The table below lists the ionisation energy, electron affinity and minimum direct gap of 13 films that contain arsenic, which I calculated with HSE06 in VASP. I did not relax the structures in this step. They had been relaxed with PBEsol beforehand.

| crystal | crystal structure | film | ionisation energy (eV) | electron affinity (eV) | minimum direct gap (eV) |
|---|---|---|---|---|---|
| NaAsF6(001) | – | 8 Å, F at the surface | 11.712 | 4.0 | 7.72 |
| Al3AsP2(11-20) | P3m1 | 7.8 Å | 6.094 | 4.1 | 2.14 |
| Al5As4P(100) | I-4m2 | 8.0 Å | 5.904 | 4.1 | 2.33 |
| Cd2AsCl(11-20) | P3m1 | 6.6 Å | 5.647 | 3.9 | 1.74 |
| B2SbAs(11-20) | R3m | 7.1 Å | 5.410 | 4.4 | 1.57 |
| GaInAs2(11-20) | P3m1 | 10.3 Å | 5.366 | 3.7 | 1.65 |
| Al4GaAs5(100) | I-4 | 9.0 Å | 5.276 | 4.2 | 1.08 |
| AlIn4Sb3As2(010) | Cm | 8.9 Å | 5.186 | 3.6 | 1.62 |
| AlIn2Sb2As(11-20) | P3m1 | 8.9 Å | 5.168 | 3.7 | 1.60 |
| Al2BAs2P(010) | – | 11 Å, P at the surface | 5.102 | 3.8 | 1.51 |
| AlGa2Sb2As(010) | Imm2 | 6.4 Å | 5.100 | 4.6 | 1.14 |
| AlIn2SbAs2(010) | Imm2 | 6.5 Å | 5.028 | 4.6 | 1.21 |
| Ga3Sb2As(100) | I-4m2 | 6.3 Å | 4.971 | 4.5 | 0.95 |

NaAsF6(001) has the largest minimum direct gap in the table, at 7.72 eV, and Ga3Sb2As(100) the smallest minimum direct gap, at 0.95 eV. Sorting the table by ionisation energy puts most crystals in a similar order by minimum direct gap, so a higher ionisation energy usually means a larger minimum direct gap. An example against the trend: Al4GaAs5(100) has a higher ionisation energy than Al2BAs2P(010), 5.276 eV compared with 5.102 eV, and still a smaller minimum direct gap, 1.08 eV compared with 1.51 eV. A further counterexample is B2SbAs(11-20) compared with AlIn4Sb3As2(010). The ionisation energy of B2SbAs(11-20) is higher (5.410 eV vs. 5.186 eV), while its minimum direct gap of 1.57 eV is smaller than the 1.62 eV I computed for AlIn4Sb3As2(010).